Results for point defects in crystals that contain oxygen: maximum gap near the Fermi level and maximum atomic spin moment

The table below lists the maximum gap near the Fermi level and maximum atomic spin moment of 13 point defects in crystals that contain oxygen, as calculated with PBE in SIESTA. Structural relaxation was carried out in advance with r2SCAN, not with the method used for the values reported here.

| crystal | crystal structure | defect | max. gap near the Fermi level (eV) | max. spin moment of an atom (μB) |
|---|---|---|---|---|
| SrTiO3 | cubic perovskite | O interstitial, cell of 41 atoms | 1.349 | 1.149 |
| MgO | wurtzite | 2.78% N | 2.026 | 0.677 |
| TaNbAl2O8 | Pnc2 | Al vacancy (site 2 of 2), cell of 47 atoms | 2.686 | 0.671 |
| LuAl3O6 | R3 | Lu vacancy, cell of 39 atoms | 4.690 | 0.550 |
| Mg2Sn3O8 | P6_3mc | Au-doped, cell of 26 atoms | 0.783 | 0.527 |
| MgZnO2 | P-6m2 | 6.25% N | 0.868 | 0.468 |
| Si3GeO8 | C2 | B-doped, cell of 48 atoms | 4.568 | 0.307 |
| Mg3Zn5O8 | Cm | Ag-doped, cell of 32 atoms | 1.096 | 0.307 |
| HfTiO4 | I4_1md | Nb-doped, cell of 36 atoms | 2.365 | 0.233 |
| Cd2SnO4 | spinel | Cd vacancy, cell of 27 atoms | 0.260 | 0.214 |
| Mg2HfGeO6 | R3 | Bi-doped, cell of 40 atoms | 2.244 | 0.189 |
| Sc2Ti2O7 | C2/m | 16.7% Mg | 3.566 | 0.147 |
| NaCNO | R3m | Na vacancy, cell of 51 atoms | 4.769 | 0.085 |

The largest maximum atomic spin moment in the table belongs to the O interstitial in SrTiO3 (1.149 μB). The smallest belongs to the Na vacancy in NaCNO (0.085 μB). No clear relation between maximum gap near the Fermi level and maximum atomic spin moment is apparent in this table. Despite closely similar values of maximum gap near the Fermi level (4.690 eV for the Lu vacancy in LuAl3O6, 4.769 eV for the Na vacancy in NaCNO), the maximum atomic spin moment is 0.550 μB for the Lu vacancy in LuAl3O6 and 0.085 μB for the Na vacancy in NaCNO.